# Minimum direct gap, ionisation energy and electron affinity of films that contain sulfur

The minimum direct gap, ionisation energy and electron affinity below are computed values. We got them with r2SCAN+rVV10 in VASP, for 12 films that contain sulfur. Before these runs, the structures had already been relaxed, using PBE.

```
crystal          crystal structure                   film  minimum direct gap (eV)  ionisation energy (eV)  electron affinity (eV)
SnPbSeS(11-20)                 R3m                  8.5 Å                     1.36                   4.727                   3.486
SnPb4SeS4(100)                I4mm                  8.5 Å                     1.43                   4.792                   3.390
Ca3Se2S(11-20)               P-6m2                 10.2 Å                     2.67                   4.854                   2.326
Pb2SeS(11-20)                 R-3m                  8.6 Å                     1.58                   4.919                   3.397
KSbS2(001)                    C2/c                 11.9 Å                     1.65                   4.965                   3.318
MgS(001)                 rock salt                 10.4 Å                     3.93                   5.880                   2.366
ZnAlInS4(11-20)                R3m                  9.9 Å                     1.69                   6.007                   4.312
Cd2SeS(11-20)                  R3m                  8.6 Å                     1.86                   6.148                   4.283
Zn4SeS3(010)                    Cm                  5.9 Å                     2.72                   6.217                   3.492
Sn3S2O4(100)                     –  7 Å, S at the surface                     0.62                   6.420                   5.811
Ti2SO3(100)                      –  9 Å, S at the surface                     0.35                   6.553                   6.203
Si2SO3(001)                      –  7 Å, S at the surface                     3.33                   7.359                   4.056
```

Put the ionisation energy next to the electron affinity. Mostly, when one goes up, so does the other. But look at MgS(001) and SnPbSeS(11-20). MgS(001) has the higher ionisation energy, 5.880 eV against 4.727 eV. Yet its electron affinity is smaller: 2.366 eV against 3.486 eV. Which crystal has the highest ionisation energy? That's Si2SO3(001), at 7.359 eV. The lowest belongs to SnPbSeS(11-20), at 4.727 eV.